## Computed lattice parameter a and density of crystals with the spinel structure

For 6 crystals with the spinel structure, I calculated the lattice parameter a and density with PBEsol, using VASP. The values are collected below.

```
crystal	a (Å)	density (g/cm³)
Pt2SiO4	8.584	10.129
ZnCr2Se4	10.419	5.700
MgCo2O4	8.068	5.215
Al2CuSe4	10.419	5.091
LiTi2Se4	10.527	4.766
La2MgS4	11.528	3.731
```

There is a general tendency for the density to be lower in crystals whose lattice parameter a is larger, with some departures. This does not hold for Pt2SiO4 and MgCo2O4. Although the lattice parameter a of Pt2SiO4 is larger (8.584 Å compared with 8.068 Å), its density is higher (10.129 g/cm³ compared with 5.215 g/cm³). Of the crystals listed, La2MgS4 has the largest lattice parameter a, at 11.528 Å, while MgCo2O4 has the smallest, at 8.068 Å.